**Crystals that contain arsenic: calculated minimum direct gap and mean nearest-neighbour distance**

What follows is a table of 9 crystals that contain arsenic together with their minimum direct gap and mean nearest-neighbour distance, each value calculated with PBEsol in GPAW 26.7.0.

\begin{tabular}{lrr}
\hline
crystal & minimum direct gap (eV) & mean nearest-neighbour distance (Å) \\
\hline
K4CdAsP (R3m) & 0.854 & 2.9223 \\
K4ZnAs2 (C222\_1) & 0.888 & 2.9105 \\
Ca5As3H (P6\_3/mcm) & 0.471 & 2.8127 \\
BaMgAsF (P4/nmm) & 1.476 & 2.6600 \\
Na3As2PBr2 (Fmm2) & 0.852 & 2.6305 \\
MgInAsSe (R3m) & 0.549 & 2.5997 \\
CdAs2 (I4\_122) & 0.832 & 2.5301 \\
AlGa4As5 (Imm2) & 0.659 & 2.4614 \\
AlCuAs2P2 (C2) & 1.099 & 2.3299 \\
\hline
\end{tabular}

Among all entries, K4CdAsP shows the largest mean nearest-neighbour distance and AlCuAs2P2 the smallest mean nearest-neighbour distance, with values of 2.9223 Å and 2.3299 Å respectively. Sorting the table by mean nearest-neighbour distance does not bring the minimum direct gap into any recognisable order.

The calculations say nothing about whether each of these crystals can be made, and a number of them exist only on paper.